# Table of band gap, volume per atom and density: crystals that contain aluminium

For 7 crystals that contain aluminium, GPAW calculations at the rSCAN level give the band gap, volume per atom and density shown below.

```
crystal             band gap (eV)  volume per atom (Å³)  density (g/cm³)
Li2AlRh (F-43m)               0.0                13.334             4.48
ZrAl3 (I4/mmm)                0.0                17.224             4.15
TiAl (P4/mmm)                 0.0                16.031             3.88
AlIr (CsCl type)              0.0                13.443            13.54
TaAl (P4/mmm)                 0.0                16.588            10.41
Al2InSbAs2 (I-4m2)            1.1                26.712             4.56
AlGa2As2P (I-4m2)             1.8                22.086             4.35
```

Volume per atom ranges from 13.334 Å³ for Li2AlRh to 26.712 Å³ for Al2InSbAs2. As band gap rises, volume per atom mostly rises too. Against this tendency, the band gap of AlGa2As2P exceeds that of Al2InSbAs2 (1.8 eV against 1.1 eV), while its volume per atom is smaller: 22.086 Å³ against 26.712 Å³.